### Tantalum-doped crystals compared by distance to the site's neighbours and change in volume per atom

For a first look at tantalum-doped crystals, the table shows the distance to the site's neighbours and change in volume per atom of 11 of them, as calculated with PET-OMat-S in UPET.

| crystal | crystal structure | defect | mean distance to neighbours (Å) | change in volume (%) |
|---|---|---|---|---|
| HfVO4 | Cmmm | Ta-doped, cell of 24 atoms | 2.0070 | -0.39 |
| ZrCdSeC | P3m1 | Ta-doped, cell of 36 atoms | 1.8803 | -0.85 |
| BaTiO3 | R3m | Ta-doped, cell of 35 atoms | 1.9654 | -0.07 |
| Ba2ZrHfO6 | P4/mmm | Ta-doped, cell of 40 atoms | 2.0330 | -0.68 |
| W3MoO12 | P4mm | Ta-doped, cell of 32 atoms | 1.9568 | 0.63 |
| Al5Mo | R-3c | Ta-doped, cell of 48 atoms | 2.8168 | 0.67 |
| Sr3V2O8 | R-3m | Ta-doped, cell of 26 atoms | 1.8558 | 2.77 |
| NbSiC2 | P3m1 | Ta-doped, cell of 32 atoms | 2.0788 | -0.08 |
| SrWO4 | I4_1/a | Ta-doped, cell of 24 atoms | 1.8784 | -0.73 |
| LuVO4 | I4_1/a | Ta-doped, cell of 24 atoms | 1.8826 | 1.36 |
| Si2Ge3Sn | Imm2 | Ta-doped, cell of 30 atoms | 2.5625 | -0.81 |

In this table, the distance to the site's neighbours and the change in volume per atom are not related in any clear way.